Take 6 crystals that contain nitrogen. Their effective electron mass and minimum direct gap were worked out with PBEsol+D3 in SIESTA 5.4.2, and that is what the table shows. The starting point is a set of structures relaxed with r2SCAN, a different method from the one behind these results. Unlike the other columns, the mean atomic mass follows from the formula alone.

| crystal | structure | electron mass (mₑ) | mean atomic mass (u) | minimum direct gap (eV) |
|---|---|---|---|---|
| RbSn2N3O12 | R-3 | 1.09 | 30.9 | 2.5 |
| Mg2Ge2N3Cl3 | R3 | 0.37 | 34.2 | 1.7 |
| Al2Ga3InN6 | R3 | 0.20 | 38.5 | 2.1 |
| InSiCN | P3m1 | 0.22 | 42.2 | 1.6 |
| Zn2Ge2N3Cl3 | R3 | 0.21 | 42.4 | 1.1 |
| Hg2Ge2N3Cl3 | R3 | 0.12 | 69.5 | 0.4 |

Looking across the table, a higher mean atomic mass tends to come with a smaller effective electron mass. An exception is InSiCN: its mean atomic mass is higher than that of Al2Ga3InN6 (42.2 u against 38.5 u), yet its effective electron mass is larger (0.22 mₑ against 0.20 mₑ). If you run down the column, RbSn2N3O12 has the largest effective electron mass at 1.09 mₑ, and Hg2Ge2N3Cl3 has the smallest at 0.12 mₑ.